**Crystals of two elements and their computed formation energy, longitudinal speed of sound, Poisson's ratio and elastic constant C44**

This table covers 14 crystals of two elements. The columns give formation energy, longitudinal speed of sound, Poisson's ratio and elastic constant C44, calculated with PET-OMAD-S using UPET 0.3.1.

```
crystal,structure,formation energy (eV/atom),longitudinal speed of sound (km/s),Poisson's ratio,C44 (GPa)
MoSi2,I4/mmm,-0.60,8.064,0.1872,160
ZnS,rock salt,-0.56,5.469,0.2652,50
MoB,I4_1/amd,-0.56,7.696,0.2431,184
CaPt5,P6/mmm,-0.49,4.353,0.3014,85
V3Pt,Pm-3n,-0.45,5.734,0.3041,86
WB,I4_1/amd,-0.41,5.932,0.2584,201
MoAs,I4_1md,-0.25,5.604,0.3377,66
ZnTe,rock salt,-0.17,3.494,0.3307,13
InAs,Pa-3,-0.11,3.749,0.2921,26
Ag4Au,R-3m,-0.02,3.741,0.3568,34
W3Mo4,R3m,0.00,5.383,0.3321,111
TaNb,P4/nmm,0.00,3.840,0.4339,20
InCu3,Cu3Au type,0.02,4.258,0.3483,64
AgIr3,P4/mmm,0.18,4.713,0.2840,113
```

The formation energy ranges from -0.60 eV/atom for MoSi2 to 0.18 eV/atom for AgIr3. On the whole, the formation energy follows the Poisson's ratio upward. The tendency does not hold for MoAs and AgIr3. MoAs has a higher Poisson's ratio (0.3377 vs. 0.2840). Its formation energy is nonetheless lower (-0.25 eV/atom vs. 0.18 eV/atom).